# A look at crystals of space group C2 that contain sulfur through their lattice parameter c and mean nearest-neighbour distance

For 9 crystals of space group C2 that contain sulfur, we calculated the lattice parameter c and mean nearest-neighbour distance with rVV10, using the unnamed code. The results are collected in the table that follows.

```
crystal        c (Å)  mean nearest-neighbour distance (Å)
Zr3Te2Se2S2    6.474                                 2.69
Zr2HfTe2Se2S2  6.493                                 2.68
ZrHf2Te2Se2S2  6.504                                 2.67
Hf3Te2Se2S2    6.516                                 2.67
AgBP2S6        6.524                                 2.06
VNiP2S6        6.613                                 2.16
VFeP2S6        6.645                                 2.14
VMnP2S6        6.725                                 2.16
BiTeS2         7.021                                 2.65
```

There is a general tendency in the table for a larger mean nearest-neighbour distance to go along with a smaller lattice parameter c. Compare BiTeS2 and AgBP2S6: the mean nearest-neighbour distance is larger for BiTeS2 (2.65 Å, against 2.06 Å), while the lattice parameter c is larger (7.021 Å, against 6.524 Å). The lattice parameter c ranges from 6.474 Å for Zr3Te2Se2S2 up to 7.021 Å for BiTeS2.